## Mean nearest-neighbour distance and surface energy of films with (010) faces

This table covers 11 films with (010) faces and gives mean nearest-neighbour distance and surface energy for each. The values come from SevenNet-0 calculations run in SevenNet.

| crystal | crystal structure | film | mean nearest-neighbour distance (Å) | surface energy (J/m²) |
|---|---|---|---|---|
| CuAsS(010) | Pnma | 5.6 Å | 2.24 | 0.28 |
| AlGa2SbAs2(010) | Imm2 | 6.2 Å | 2.49 | 0.48 |
| LuTaO4(010) | Pc | 10.2 Å | 1.96 | 0.67 |
| ZrTiN2(010) | Pmmn | 4.4 Å | 2.02 | 1.26 |
| Zr4CN3(010) | C2/m | 6.5 Å | 2.16 | 2.25 |
| TaNbAl6(010) | C2/m | 9.6 Å | 2.71 | 1.53 |
| In2O3(010) | Pbcn | 8.3 Å | 2.13 | 1.12 |
| Ge2N2O(010) | Cmc2_1 | 11.6 Å | 1.79 | 1.46 |
| Al2CoNi2(010) | Imm2 | 3.5 Å | 2.41 | 2.04 |
| SnPb2SeS2(010) | Cm | 6.4 Å | 2.69 | 0.32 |
| NiPdSi2(010) | Pmn2_1 | 5.3 Å | 2.39 | 1.09 |

The surface energy of Zr4CN3(010) is the highest here, at 2.25 J/m². That of CuAsS(010) is the lowest, at 0.28 J/m². No clear link between surface energy and mean nearest-neighbour distance appears here. Of the crystals, 3 contain nitrogen. Their mean surface energy is 1.66 J/m², against 0.94 J/m² for the others.